The following table contains calculated mean nearest-neighbour distance and Poisson's ratio for 12 crystals that contain gallium. The calculations were done with GFN1-xTB in tblite 0.8.0. The mean atomic mass in the table is not a result of the calculations but follows directly from the chemical formula.

```
crystal        structure  mean atomic mass (u)  mean nearest-neighbour distance (Å)  Poisson's ratio
AlGa4As5           I-4m2                  68.0                               2.4745            0.280
AlGa5As5P           P3m1                  65.1                               2.4647            0.271
Ga5InAs3P3            Cm                  65.1                               2.4493            0.284
AlGaInP3            P3m1                  50.7                               2.4474            0.306
Al3Ga4As7            R3m                  63.2                               2.4460            0.297
Al3GaSbAs3           R3m                  62.1                               2.4443            0.289
AlGa5As4P2            P1                  61.4                               2.4293            0.274
AlGaInAs3             P1                  72.7                               2.4256            0.274
Al2Ga2SbAsP2         P-4                  56.5                               2.4240            0.293
Al8GaInP10            Pm                  35.5                               2.4108            0.302
Al3Ga2InAs3P3         Cm                  54.4                               2.3981            0.301
ScGa3O6              R32                  35.0                               1.8856            0.372
```

Looking at the Poisson's ratios and mean atomic masses together, a higher Poisson's ratio is mostly accompanied by a lower mean atomic mass. The tendency does not hold for Ga5InAs3P3 and AlGa5As4P2. The Poisson's ratio of Ga5InAs3P3 is higher (0.284, against 0.274 for AlGa5As4P2). Its mean atomic mass is higher (65.1 u, against 61.4 u). ScGa3O6 has the highest Poisson's ratio in the table, at 0.372, while the lowest Poisson's ratio, 0.271, belongs to AlGa5As5P. A similar Poisson's ratio does not imply a similar mean atomic mass, as AlGaInP3 and Al8GaInP10 show: their Poisson's ratios are 0.306 and 0.302, their mean atomic masses 50.7 u and 35.5 u. These calculations do not show whether all of these crystals can be made. Some of them exist only on paper.